**Films with (110) faces: density of states near the Fermi level and work function**

The table lists 18 films with (110) faces together with their density of states near the Fermi level and work function, as calculated with PBE in SIESTA 5.4.2. All geometries come from an earlier relaxation with PBEsol.

```
crystal         crystal structure                    film  DOS within 0.2 eV of the Fermi level (states/eV per atom)  work function (eV)
IrO2(110)                    Pa-3                   3.4 Å                                                      0.321               4.876
Rh(110)                       fcc                  10.7 Å                                                      1.589               4.270
Al3Ni2Au3(110)               P4mm                  11.5 Å                                                      0.443               4.532
CoPt(110)                  P4/mmm                   3.8 Å                                                      1.521               4.993
AlFeCo2(110)              Heusler                   6.0 Å                                                      0.822               4.560
Ni3Pd(110)                      –  8 Å, Pd at the surface                                                      1.701               4.960
AlNi(110)               CsCl type                  10.1 Å                                                      0.483               4.579
TaWMo(110)                   I4mm                   6.7 Å                                                      0.974               4.322
AlPd(110)                       –  9 Å, Al at the surface                                                      0.388               4.574
FeRu2Sn(110)              Heusler                   6.5 Å                                                      1.025               4.353
TiAlCoCu(110)                P4mm                   4.0 Å                                                      0.844               3.958
NiMo(110)                  P4/mmm                  11.1 Å                                                      1.011               3.963
WMoGe4(110)                  Cmme                   8.1 Å                                                      0.505               4.490
NaInPtPb(110)               F-43m                   7.3 Å                                                      0.486               2.748
VNiPt(110)                   Pmmm                   6.4 Å                                                      0.805               4.849
Al2CuRu(110)                 Cmme                   4.3 Å                                                      0.509               4.484
MnCo2Si(110)              Heusler                   5.9 Å                                                      0.832               4.540
TiMoN(110)                 I4_1md                   7.4 Å                                                      0.826               3.034
```

At the top end of the work function column is CoPt(110) (4.993 eV), and at the bottom end is NaInPtPb(110) (2.748 eV). Across these crystals, the density of states near the Fermi level does not follow the work function in any obvious direction. Compare IrO2(110) and Ni3Pd(110). Their work function values, 4.876 eV and 4.960 eV, are nearly equal, whereas their density of states near the Fermi level values, 0.321 states/eV per atom and 1.701 states/eV per atom, are clearly apart.